### Computed maximum gap near the Fermi level, outward shift of the neighbours, maximum shift of a host atom and defect formation energy of potassium vacancies

The table lists the maximum gap near the Fermi level, outward shift of the neighbours, maximum shift of a host atom and defect formation energy of 14 potassium vacancies, calculated with PBEsol in VASP.

| crystal | crystal structure | defect | max. gap near the Fermi level (eV) | mean outward shift of neighbours (Å) | max. shift of a host atom (Å) | defect formation energy (eV) |
|---|---|---|---|---|---|---|
| KMgF3 | cubic perovskite | K vacancy, cell of 34 atoms | 7.20 | 0.1 | 0.077 | 6.568 |
| KSnAs | P6_3mc | K vacancy, cell of 23 atoms | 0.40 | 0.0 | 0.060 | 1.670 |
| KNaMg2As2 | P4mm | K vacancy, cell of 23 atoms | 1.03 | -0.1 | 0.303 | 2.055 |
| KH | rock salt | K vacancy, cell of 31 atoms | 3.29 | 0.2 | 0.192 | 3.128 |
| K3TaNb2O9 | P4mm | K vacancy (site 1 of 3), cell of 29 atoms | 1.59 | 0.0 | 0.049 | 4.528 |
| K2S | antifluorite | K vacancy, cell of 23 atoms | 2.40 | 0.1 | 0.179 | 2.842 |
| K2TaNbO6 | Fm-3m | K vacancy, cell of 39 atoms | 1.94 | 0.0 | 0.112 | 4.399 |
| K2V2MnO7 | P-42_1m | K vacancy, cell of 23 atoms | 0.68 | 0.2 | 0.394 | 2.980 |
| K3Ca2SbO6 | Fddd | K vacancy (site 2 of 2), cell of 23 atoms | 2.87 | 0.1 | 0.194 | 3.127 |
| CsKIBr | Pmm2 | K vacancy, +1% biaxial strain in the (100) plane, cell of 31 atoms | 4.03 | 0.3 | 0.849 | 4.150 |
| K4NiPtH4 | P4/mmm | K vacancy (5-fold site), cell of 29 atoms | 0.47 | 0.1 | 0.910 | 1.005 |
| K4Br2O | I4/mmm | K vacancy (14-fold site), cell of 34 atoms | 1.34 | 0.1 | 0.349 | 1.988 |
| KBe2BO3F2 | R32 | K vacancy, cell of 35 atoms | 6.52 | 0.2 | 0.198 | 6.439 |
| KPt2S3 | R-3m | K vacancy, cell of 23 atoms | 1.18 | 0.0 | 0.062 | 2.910 |

- The defect formation energy and the maximum gap near the Fermi level mostly increase together across the table.
- The trend fails for the K vacancy in K3TaNb2O9 against the K vacancy in KH: the K vacancy in K3TaNb2O9 leads in defect formation energy (4.528 eV against 3.128 eV), but its maximum gap near the Fermi level is smaller (1.59 eV against 3.29 eV).
- The tendency also fails for the K vacancy in K2V2MnO7 relative to the K vacancy in K4Br2O. The defect formation energy of the K vacancy in K2V2MnO7 is higher, at 2.980 eV against 1.988 eV, but its maximum gap near the Fermi level is smaller, at 0.68 eV against 1.34 eV.
- The K vacancy in KMgF3 tops the table in maximum gap near the Fermi level with 7.20 eV. The K vacancy in KSnAs sits at the bottom with 0.40 eV.

The defects carry no charge. Their energies assume that atoms are exchanged with the pure elements.